The table below lists the formation energy and maximum zone-centre phonon frequency without LO shift of 10 crystals of space group P4/mmm, calculated with PBEsol in VASP. The mean atomic mass is not a calculated result. It follows directly from the formula.

```
crystal	formation energy (eV/atom)	mean atomic mass (u)	max. phonon at Γ, no LO shift (cm⁻¹)
Sc5GaN6	-1.744	32	683.1
Ca2MgAsN	-1.052	39	551.2
Al3Cu2Ir	-0.443	67	379.0
MgGeTeSe	-0.579	76	256.5
PbSnS2	-0.500	98	144.4
RuMo	0.068	99	214.8
HfTaGe2	-0.290	126	260.6
Pb4Se3S	-0.534	137	172.6
PdPt	-0.033	151	215.0
YPbBi2	-0.404	179	107.0
```

The formation energy ranges from -1.744 eV/atom for Sc5GaN6 up to 0.068 eV/atom for RuMo. Compare the mean atomic mass and formation energy columns: a higher mean atomic mass tends to go with a higher formation energy. Not every pair follows this. For YPbBi2 and RuMo the mean atomic mass is 179 u and 99 u, and the formation energy is -0.404 eV/atom and 0.068 eV/atom, so YPbBi2 has the higher mean atomic mass but the lower formation energy. The same happens with Pb4Se3S and Al3Cu2Ir: the mean atomic mass of Pb4Se3S is higher (137 u against 67 u), but its formation energy of -0.534 eV/atom is lower than the -0.443 eV/atom of Al3Cu2Ir.